Calculations with PET-OMAD-S in UPET gave the mean nearest-neighbour distance and density of the 14 crystals that contain nitrogen shown below. Unlike the other columns, the mean atomic mass requires no calculation, only the formula.

```
crystal	mean atomic mass (u)	mean nearest-neighbour distance (Å)	density (g/cm³)
ScHf3N4 (Pm-3m)	80	2.2421	11.721
ZrHf2CN2 (P3m1)	81	2.2444	11.424
HfNbCN (P4/mmm)	74	2.2299	10.973
YScIn2N4 (P2/m)	52	2.3012	6.897
InAlN2 (P4/nmm)	42	2.0442	6.628
Y2Sc2Ga2InN7 (Imm2)	44	2.1980	6.220
Ge2SiN4 (R3m)	33	1.8662	5.802
AlGa4Sb4N (R3m)	81	2.4278	5.460
Y2ScAlN4 (R3m)	38	2.2664	5.301
ScAl2GaIn2N6 (Cm)	40	1.9609	5.236
Sc7InN8 (P2/m)	34	2.2234	4.968
YScAlN3 (P2/m)	34	2.1845	4.953
YSc4Al2N7 (R3m)	30	2.1860	4.638
Al5InP3N3 (P3m1)	32	2.0778	3.402
```

ScHf3N4 shows the highest density of the set, 11.721 g/cm³, and Al5InP3N3 the lowest, 3.402 g/cm³. Crystals with a higher mean atomic mass tend to have a higher density as well. Compare AlGa4Sb4N and YScIn2N4. The mean atomic mass is higher for AlGa4Sb4N (81 u) than for YScIn2N4 (52 u), while the density is lower for AlGa4Sb4N (5.460 g/cm³) than for YScIn2N4 (6.897 g/cm³). With a volume per atom of 24.5 Å³ against 12.6 Å³ for YScIn2N4, AlGa4Sb4N is the less dense of the two. Its heavier atoms do not offset this. Density is the ratio of mean atomic mass to volume per atom. With almost equal mean atomic masses, 80 u for ScHf3N4 and 81 u for AlGa4Sb4N, the two crystals still differ markedly in density: 11.721 g/cm³ against 5.460 g/cm³.